**Crystals that contain oxygen: maximum zone-centre phonon frequency without LO shift, band gap and refractive index**

For 6 crystals that contain oxygen the maximum zone-centre phonon frequency without LO shift, band gap and refractive index were computed with LDA, using VASP 6.6.1, and the results are listed below. Band gaps calculated with LDA are usually smaller than measured ones.

```
crystal	max. phonon at Γ, no LO shift (cm⁻¹)	band gap (eV)	long-wavelength refractive index
ScTaO4 (P-4m2)	697.1	2.4	2.49
HfO2 (Pca2_1)	751.7	4.3	2.26
TiSnO4 (Cmmm)	782.7	1.7	2.40
Ta2O5 (Cmmm)	874.7	2.1	2.35
SiO2 (P4_12_12)	1188.0	5.5	1.52
SiO2 (C222_1)	1254.8	5.5	1.50
```

If you compare refractive indices and band gaps, the crystals with the higher refractive indices mostly have the smaller band gaps. ScTaO4 goes against this. Its refractive index is higher than that of TiSnO4 (2.49 against 2.40), yet its band gap is larger (2.4 eV against 1.7 eV).